The following values of Debye temperature, longitudinal speed of sound and volume per atom were computed for 6 crystals of space group P3_121. All calculations were performed with PBE in VASP 6.6.1. It is known that PBE tends to give slightly larger volumes than measured. The densities are correspondingly slightly too low.

| crystal | elastic Debye temperature (K) | longitudinal speed of sound (km/s) | volume per atom (Å³) |
|---|---|---|---|
| SiO2 | 562 | 6.0 | 13.430 |
| GeO2 | 344 | 4.2 | 14.366 |
| TiO2 | 321 | 6.4 | 20.157 |
| Te | 157 | 2.6 | 35.059 |
| HgO | 125 | 1.8 | 18.494 |
| HgTe | 95 | 1.5 | 33.747 |

Of the crystals listed, Te has the largest volume per atom (35.059 Å³), while SiO2 has the smallest volume per atom (13.430 Å³). A tendency can be seen in the table: where the Debye temperature is higher, the volume per atom is usually smaller. The trend does not hold for TiO2 and HgO: although TiO2 has the higher Debye temperature of the two (321 K against 125 K), its volume per atom of 20.157 Å³ is larger than the 18.494 Å³ of HgO.